### Maximum shift of a host atom and outward shift of the neighbours in a set of lithium vacancies

Below are the maximum shift of a host atom and outward shift of the neighbours of 14 lithium vacancies. We calculated them with PBEsol, using the unnamed code.

```json
[
  {"crystal": "LiAg3", "crystal structure": "P6_3/mmc", "defect": "Li vacancy, +3% biaxial strain in the (0001) plane, cell of 23 atoms", "max. shift of a host atom (Å)": 0.028, "mean outward shift of neighbours (Å)": -0.01},
  {"crystal": "NaLiTaNbO6", "crystal structure": "R3", "defect": "Li vacancy, cell of 39 atoms", "max. shift of a host atom (Å)": 0.140, "mean outward shift of neighbours (Å)": 0.09},
  {"crystal": "Li5BrCl4", "crystal structure": "I4/mmm", "defect": "Li vacancy (next to 6 Cl), cell of 49 atoms", "max. shift of a host atom (Å)": 0.125, "mean outward shift of neighbours (Å)": 0.10},
  {"crystal": "Li4Co3OF8", "crystal structure": "Cm", "defect": "Li vacancy (site 4 of 4), cell of 47 atoms", "max. shift of a host atom (Å)": 0.222, "mean outward shift of neighbours (Å)": 0.11},
  {"crystal": "LiTiO2", "crystal structure": "R-3m", "defect": "Li vacancy, cell of 27 atoms", "max. shift of a host atom (Å)": 0.086, "mean outward shift of neighbours (Å)": 0.08},
  {"crystal": "Li7Sn2", "crystal structure": "Cmmm", "defect": "Li vacancy (site 1 of 6), cell of 35 atoms", "max. shift of a host atom (Å)": 0.319, "mean outward shift of neighbours (Å)": -0.19},
  {"crystal": "LiH", "crystal structure": "rock salt", "defect": "Li vacancy, cell of 53 atoms", "max. shift of a host atom (Å)": 0.124, "mean outward shift of neighbours (Å)": 0.12},
  {"crystal": "Li2FeCl4", "crystal structure": "Cmmm", "defect": "Li vacancy, cell of 27 atoms", "max. shift of a host atom (Å)": 0.143, "mean outward shift of neighbours (Å)": 0.04},
  {"crystal": "LiAu2", "crystal structure": "CdI2 type", "defect": "Li vacancy, +1.2% biaxial strain in the (0001) plane, cell of 26 atoms", "max. shift of a host atom (Å)": 0.099, "mean outward shift of neighbours (Å)": -0.04},
  {"crystal": "LiMnAs", "crystal structure": "P4/nmm", "defect": "Li vacancy, cell of 23 atoms", "max. shift of a host atom (Å)": 0.033, "mean outward shift of neighbours (Å)": 0.01},
  {"crystal": "Li2MnO3", "crystal structure": "C2/m", "defect": "Li vacancy (site 2 of 3), cell of 35 atoms", "max. shift of a host atom (Å)": 0.119, "mean outward shift of neighbours (Å)": 0.04},
  {"crystal": "LiAlO2", "crystal structure": "R-3m", "defect": "Li vacancy, cell of 63 atoms", "max. shift of a host atom (Å)": 0.090, "mean outward shift of neighbours (Å)": 0.05},
  {"crystal": "Li4MgHg2Ge", "crystal structure": "R3m", "defect": "Li vacancy (next to 3 Ge, 4 Hg, 4 Li and 3 Mg), cell of 31 atoms", "max. shift of a host atom (Å)": 0.299, "mean outward shift of neighbours (Å)": -0.05},
  {"crystal": "Li2CrO4", "crystal structure": "Cmcm", "defect": "Li vacancy (6-fold site), cell of 27 atoms", "max. shift of a host atom (Å)": 0.103, "mean outward shift of neighbours (Å)": 0.09}
]
```

There is no clear link between maximum shift of a host atom and outward shift of the neighbours in this table.